# Films that contain germanium: work function and density of states near the Fermi level

Here is a table of 12 films that contain germanium with their work function and density of states near the Fermi level, all calculated with revPBE in SIESTA 5.4.2. For the structures themselves, a relaxation with PBE was done first, and these calculations start from it.

```
crystal             crystal structure                    film  work function (eV)  DOS within 0.2 eV of the Fermi level (states/eV per atom)
NiPtSiGe(110)                    P4mm                   4.8 Å                4.58                                                      0.276
NiIrGe2(100)                   Pmn2_1                   3.6 Å                4.47                                                      0.683
Ni2SiGe(100)                     P2_1                   4.7 Å                4.32                                                      0.409
WSiGe(010)                       Pmmn                  12.1 Å                4.31                                                      0.640
Pd2SiGe(100)                   Pmn2_1                   7.0 Å                4.28                                                      0.345
Si2GeC(11-20)                     R3m                   6.9 Å                4.28                                                      0.290
ZrTiGe2(11-20)                   R-3m                   5.7 Å                3.92                                                      0.770
LaIrGe3(100)                     I4mm                   8.9 Å                3.84                                                      0.442
BaScSiGe(010)                       –  8 Å, Ge at the surface                2.47                                                      0.902
Ba2Sc2AlSi2Ge(010)                  –  8 Å, Al at the surface                2.42                                                      0.850
Ba2Sc2Si2GeSn(010)                  –  8 Å, Sn at the surface                2.19                                                      0.749
Ba2Sc2Si2GePb(010)                  –  8 Å, Pb at the surface                2.13                                                      0.744
```

The work function is largest for NiPtSiGe(110), with 4.58 eV, and smallest for Ba2Sc2Si2GePb(010), with 2.13 eV. In most cases, a crystal whose work function is larger has a density of states near the Fermi level that is lower. NiIrGe2(100) goes against this. Its work function is larger than that of Pd2SiGe(100) (4.47 eV against 4.28 eV), yet its density of states near the Fermi level is higher (0.683 states/eV per atom against 0.345 states/eV per atom). WSiGe(010) and Pd2SiGe(100) have nearly the same work function (4.31 eV and 4.28 eV), but their densities of states near the Fermi level differ clearly, at 0.640 states/eV per atom and 0.345 states/eV per atom. The mean work function is 2.30 eV for the 4 crystals that contain scandium and 4.25 eV for all the others.